**Films that contain bismuth: work function, density of states near the Fermi level, mean nearest-neighbour distance and band gap**

This memo covers 9 films that contain bismuth. For each, work function, density of states near the Fermi level, mean nearest-neighbour distance and band gap were calculated with r2SCAN, using VASP 6.6.1.

| crystal | crystal structure | film | work function (eV) | DOS within 0.2 eV of the Fermi level (states/eV per atom) | mean nearest-neighbour distance (Å) | band gap (eV) |
|---|---|---|---|---|---|---|
| Ba2Bi(100) | I4/mmm | 5.2 Å | 2.033 | 1.3 | 3.521 | 0.000 |
| LaBi(001) | rock salt | 13.1 Å | 3.773 | 0.1 | 3.285 | 0.000 |
| NaBi(110) | P4/mmm | 14.4 Å | 3.067 | 0.4 | 3.271 | 0.000 |
| CaBi2(001) | Cmcm | 9.0 Å | 3.716 | 0.5 | 3.125 | 0.000 |
| LiBi(110) | P4/mmm | 14.2 Å | 3.820 | 0.4 | 3.068 | 0.000 |
| CuAuSnBi(11-20) | P3m1 | 8.7 Å | 4.481 | 0.4 | 2.666 | 0.000 |
| InNi3Bi(11-20) | P-6m2 | 4.3 Å | 4.157 | 0.8 | 2.506 | 0.000 |
| GaNiIrBi(100) | Pmn2_1 | 3.9 Å | 4.065 | 0.5 | 2.418 | 0.000 |
| Ni2BiAs(11-20) | P-6m2 | 5.7 Å | 4.559 | 0.7 | 2.414 | 0.000 |

- Crystals with a larger mean nearest-neighbour distance mostly have a smaller work function.
- CuAuSnBi(11-20) and GaNiIrBi(100) do not fit. With 2.666 Å against 2.418 Å, CuAuSnBi(11-20) has the larger mean nearest-neighbour distance. Its work function, 4.481 eV, is nonetheless larger than that of GaNiIrBi(100), 4.065 eV.
- Ba2Bi(100) has the largest mean nearest-neighbour distance in the table, at 3.521 Å. Ni2BiAs(11-20) has the smallest, at 2.414 Å.